The table lists the calculated net spin moment per atom and work function of 8 films that contain cobalt, obtained at the PBE level with VASP.

```
crystal        crystal structure                     film  net moment per atom (μB)  work function (eV)
GaCo2Sn(110)              P4/mmm                    8.6 Å                      0.28                4.51
CoNi3Pt2(100)               C2/m                   19.2 Å                      0.77                5.14
Fe3Co(010)                  Cmmm                    8.1 Å                      2.42                4.79
FeCoPt(0001)                   –  12 Å, Pt at the surface                      1.56                5.12
FeCoPd2(110)                Pmmm                    8.8 Å                      1.40                4.82
CoNiSi2(110)                Pmm2                    4.4 Å                      0.00                4.91
CoTe2(010)                     –   9 Å, Te at the surface                      0.02                4.74
LiCoO2(110)               P4/mmm                    4.2 Å                      0.72                4.82
```

The net spin moments per atom did not follow the work functions in any evident way. Among these crystals, Fe3Co(010) had the largest net spin moment per atom, at 2.42 μB, and CoNiSi2(110) the smallest, at 0.00 μB.